### Crystals of space group P-4m2 that contain carbon: band gap and lattice parameter c

This table contains 8 crystals of space group P-4m2 that contain carbon together with their band gap and lattice parameter c, each calculated with r2SCAN+rVV10 as implemented in VASP 6.6.1.

```
crystal  band gap (eV)  c (Å)
HfSiC2             0.0  4.787
SiGe2C             0.0  5.150
Si3C               0.0  4.993
HfTaC2             0.0  4.929
TiSiC2             0.8  4.613
SiPbC2             1.1  4.902
SiSnC2             1.4  4.728
GeSiC2             1.8  4.450
```

For most pairs of crystals in the table, the one with the larger band gap has the smaller lattice parameter c. One deviation concerns SiPbC2 and HfSiC2: with 1.1 eV against 0.0 eV, SiPbC2 has the larger band gap, yet its lattice parameter c, 4.902 Å, is larger than the 4.787 Å of HfSiC2.